# Computed band gap and effective hole mass across crystals of four elements

The table lists band gap and effective hole mass for 11 crystals of four elements, calculated with r2SCAN in VASP. A prior relaxation with PBEsol supplies the structures used here. The mean atomic mass is not a calculated result. It follows from the formula.

```
crystal	structure	mean atomic mass (u)	band gap (eV)	hole mass (mₑ)
Y2Al3BN6	Cm	29.5	2.5	1.37
AlGaInN3	P3m1	42.3	1.1	0.65
Ba2YInSe5	Cmc2_1	97.0	1.6	0.53
Cd2HgSe2S	Imm2	102.6	0.6	0.17
Li2HfWO6	P4/m	47.2	2.5	1.78
La2ZrPbO6	P2_1/c	67.2	1.3	1.66
AlB3P2N2	P3m1	18.7	1.2	0.37
Y2HSe2I	Pmm2	77.3	0.5	1.26
WMoPb2O8	I-4	68.5	3.0	1.35
AlGa2InO6	R3	37.7	3.4	1.71
AlGaIn4N6	Cm	53.3	0.8	0.26
```

As a rule, where the effective hole mass is larger, the band gap is larger too. Exceptions exist, among them Y2HSe2I and AlB3P2N2. The effective hole mass of Y2HSe2I is larger (1.26 mₑ versus 0.37 mₑ), while its band gap is smaller (0.5 eV versus 1.2 eV). Of all entries, Li2HfWO6 has the largest effective hole mass, 1.78 mₑ, and Cd2HgSe2S the smallest, 0.17 mₑ.